### Computed change in volume per atom and distance to the site's neighbours for a set of point defects in crystals that contain aluminium

Using VASP, we computed the change in volume per atom and distance to the site's neighbours of 9 point defects in crystals that contain aluminium at the PBEsol level. The results are listed in the table.

\begin{tabular}{lrrrr}
\hline
crystal & crystal structure & defect & change in volume (\%) & mean distance to neighbours (Å) \\
\hline
Al6CoRhRu4 & P4mm & 8.33\% Ga & 0.13 & 2.72 \\
CeAl2 & cubic Laves & Sn-doped, cell of 24 atoms & 1.61 & 2.87 \\
TaNbAl6 & C2/m & Ge-doped, cell of 24 atoms & -0.22 & 2.82 \\
AlIn2AsN2 & Pm & 25\% Se & 15.00 & 2.58 \\
AlInO3 & R32 & 25\% Sn & 1.62 & 2.21 \\
Hf3Al2WC2 & P3m1 & Si-doped, cell of 32 atoms & 3.45 & 2.41 \\
LiAl & I4\_1/amd & Au-doped, −0.75\% biaxial strain in the (001) plane, cell of 32 atoms & 0.22 & 2.71 \\
AlAgO2 & P6\_3/mmc & Cl-doped, cell of 32 atoms & 5.24 & 2.32 \\
AlIn3P4 & P-42m & Pb-doped, −2.4\% biaxial strain in the (001) plane, cell of 32 atoms & 2.00 & 2.67 \\
\hline
\end{tabular}

For the majority of entries, a crystal whose distance to the site's neighbours is larger than that of another has a smaller change in volume per atom. This trend is not without exceptions. AlIn2AsN2 with 25% Se has a larger distance to the site's neighbours than AlInO3 with 25% Sn (2.58 Å against 2.21 Å), yet its change in volume per atom is larger (15.00 % against 1.62 %). Values of the distance to the site's neighbours span the interval between 2.21 Å, found for AlInO3 with 25% Sn, and 2.87 Å, found for Sn-doped CeAl2.